Crystals that contain copper: maximum atomic spin moments

This table gives calculated values of maximum atomic spin moments for 15 crystals that contain copper. The calculations were done with LDA in Quantum ESPRESSO. Note for beginners: the structures were not relaxed with the same method. That step was done beforehand with PBE. The mean atomic mass is fixed by the formula alone, so it does not depend on the calculations.

| crystal | structure | mean atomic mass (u) | max. spin moment of an atom (μB) |
|---|---|---|---|
| RbScCuN2 | P-4m2 | 44.4 | 0.0 |
| Cu3RhN | Pm-3m | 61.5 | 0.0 |
| GaCuF4 | R-3m | 34.9 | 0.1 |
| InCuF4 | R-3m | 42.4 | 0.1 |
| Cs2ZrCu3F12 | R-3m | 43.1 | 0.3 |
| CsCuCl3 | P6_3/mmc | 60.6 | 0.5 |
| CuSO4 | F-43m | 26.6 | 0.6 |
| Co2NiCu | P-6m2 | 60.0 | 1.7 |
| Co2Cu2Ag | R3m | 70.6 | 1.7 |
| CoCu5Ag2 | P3m1 | 74.1 | 1.8 |
| Mn3Al6NiCu2 | P2/m | 42.7 | 2.0 |
| CaMn4Cu3O12 | Im-3 | 32.1 | 2.2 |
| Zn4Fe3Cu | Im-3m | 61.6 | 2.2 |
| CrCuGe2O6 | R3 | 35.7 | 2.4 |
| Zn4Cr3Cu | Im-3m | 60.1 | 2.8 |

Knowing the maximum atomic spin moment of a crystal in this table tells us little about its mean atomic mass. The mean maximum atomic spin moment is 0.2 μB for the 3 crystals that contain fluorine, and 1.5 μB for those that do not.